# Sheets that contain oxygen, calculated band gap and mean nearest-neighbour distance

For 9 sheets that contain oxygen, band gap and mean nearest-neighbour distance were calculated with PBE+D3(BJ) using VASP. The results are listed below.

```
crystal                    form  band gap (eV)  mean nearest-neighbour distance (Å)
BiClO                  3 layers          2.669                                 2.57
NiPtO4                 2 layers          0.494                                 1.93
Sb2S2O             single layer          0.277                                 2.42
CoO2     turned 180°, O over Co          0.000                                 1.87
NdIO               single layer          0.000                                 2.69
NiO2                   4 layers          0.886                                 1.88
Tl2O                   4 layers          0.799                                 2.56
ScAlO3             single layer          2.204                                 1.85
GaInO2   turned 180°, O over In          0.000                                 2.05
```

Mean nearest-neighbour distance does not follow band gap in any clear way across this table. Values of mean nearest-neighbour distance range from 1.85 Å for ScAlO3 to 2.69 Å for NdIO.